For 8 crystals of space group R3m I calculated the Grüneisen parameter, Poisson's ratio, longitudinal speed of sound and heat capacity at 300 K with PBEsol, using VASP, and collected the results in the table below.

```
crystal    Grüneisen parameter at 300 K  Poisson's ratio  longitudinal speed of sound (km/s)  isobaric heat capacity at 300 K (J/(K·mol of atoms))
SnPbSeS                           2.239            0.263                               3.787                                                    25
HgCdTe2                           0.636            0.348                               2.973                                                    25
ZnCdTe2                           0.763            0.325                               3.441                                                    24
Zn2TeSe                           0.897            0.302                               4.039                                                    24
MgHgTeSe                          0.378            0.354                               3.201                                                    24
Al3GaAs3P                         0.602            0.265                               5.876                                                    22
InBAsN                            0.963            0.269                               5.896                                                    19
AlBPN                             0.721            0.224                              10.432                                                    16
```

If you sort by Poisson's ratio, MgHgTeSe comes out on top with 0.354 and AlBPN at the bottom with 0.224. On the whole, Poisson's ratio and longitudinal speed of sound move in opposite directions here. Where the Poisson's ratio is higher, the longitudinal speed of sound is usually lower. Compare InBAsN with SnPbSeS. Although InBAsN has the higher Poisson's ratio, 0.269 against 0.263, its longitudinal speed of sound of 5.896 km/s is higher than that of SnPbSeS, 3.787 km/s.